The following values of density and density of states at the Fermi level were obtained by calculation for 6 crystals of four elements. All calculations used PBEsol as implemented in the unnamed code.

| crystal | density (g/cm³) | DOS at the Fermi level (states/eV per atom) |
|---|---|---|
| Be2Pb2As3P (R3m) | 6.343 | 0.122 |
| Sc2NbPbO6 (R32) | 6.374 | 0.595 |
| V2Pd3PtGe2 (Pm) | 11.048 | 0.751 |
| BSbAsP (R3m) | 4.866 | 0.195 |
| Zn2Pb2As3P (R3m) | 6.536 | 0.128 |
| Mn4Co4CS (P4/mmm) | 7.047 | 1.152 |

- Among these crystals the density is highest for V2Pd3PtGe2 (11.048 g/cm³) and lowest for BSbAsP (4.866 g/cm³).
- As a tendency, the crystals whose density is higher also show a higher density of states at the Fermi level.
- Compared with BSbAsP, Be2Pb2As3P has a higher density, 6.343 g/cm³ against 4.866 g/cm³. Its density of states at the Fermi level, however, is lower: 0.122 states/eV per atom against 0.195 states/eV per atom.
- Be2Pb2As3P and Sc2NbPbO6 have nearly the same density (6.343 g/cm³ and 6.374 g/cm³) but clearly different values of density of states at the Fermi level (0.122 states/eV per atom and 0.595 states/eV per atom).